Table of minimum direct gaps for crystals that contain selenium

We calculated the minimum direct gaps of 10 crystals that contain selenium with PBEsol+D3(BJ) in VASP. The results are collected in the table below. All structures had first been relaxed with r2SCAN+D3(BJ). The properties were then calculated with another method. Only the mean atomic mass does not come from the calculations. It is computed from the formula.

| crystal | structure | mean atomic mass (u) | minimum direct gap (eV) |
|---|---|---|---|
| In2TeSe | Pmn2_1 | 109.05 | 0.23 |
| In2Se3 | Cmc2_1 | 93.31 | 0.65 |
| Cu2Bi2SeSO2 | P4mm | 86.01 | 0.48 |
| GaInSe2 | P3m1 | 85.62 | 0.43 |
| Al2Ga6Te3Se3S2 | Pm | 72.26 | 0.83 |
| Al2Ga6TeSe7 | P3m1 | 72.04 | 0.56 |
| Sn2SeS3 | C2/m | 68.76 | 1.11 |
| Al3Ga5Se8 | P3m1 | 66.33 | 1.19 |
| H3Se2C4NO | P-1 | 21.73 | 0.69 |
| H16Se2C11 | P-1 | 10.56 | 1.43 |

- In general, the minimum direct gap is smaller where the mean atomic mass is higher, although there are exceptions.
- Compare In2Se3 and GaInSe2. In2Se3 has the higher mean atomic mass, 93.31 u against 85.62 u. Its minimum direct gap, however, is larger: 0.65 eV against 0.43 eV.
- The 3 crystals that contain indium have a mean minimum direct gap of 0.44 eV. The mean for the other crystals is 0.90 eV.
- The minimum direct gap is largest for H16Se2C11, at 1.43 eV, and smallest for In2TeSe, at 0.23 eV.